# Calculated densities of states near the Fermi level of crystals of four elements

Calculated densities of states near the Fermi level for 10 crystals of four elements. Method: rev-vdW-DF2. Code: Quantum ESPRESSO. Geometry came from an earlier relaxation with PBE, not with the method used here. The mean atomic mass column comes from the formula, not from the calculations.

```
crystal             DOS within 0.2 eV of the Fermi level (states/eV per atom)  mean atomic mass (u)
Ga3InSb2P2 (R3m)                                                         0.05                  78.7
Ba2TiTaO6 (P4/mmm)                                                       0.23                  59.9
HfTaWC3 (I4mm)                                                           0.35                  96.6
TaNbWC3 (I4mm)                                                           0.40                  82.3
ZrTi2Nb2N5 (Cm)                                                          0.40                  44.3
HfTi2V2N5 (R3m)                                                          0.59                  44.6
HfTaSiC (R3m)                                                            0.61                  99.9
ZrTi2V2N5 (Cm)                                                           0.61                  35.9
ZrTaSiC (R3m)                                                            0.64                  78.1
TaNbSiC (R3m)                                                            0.68                  78.5
```

Largest value of density of states near the Fermi level is for TaNbSiC (0.68 states/eV per atom). Smallest is for Ga3InSb2P2 (0.05 states/eV per atom). No clear link between density of states near the Fermi level and mean atomic mass in this table.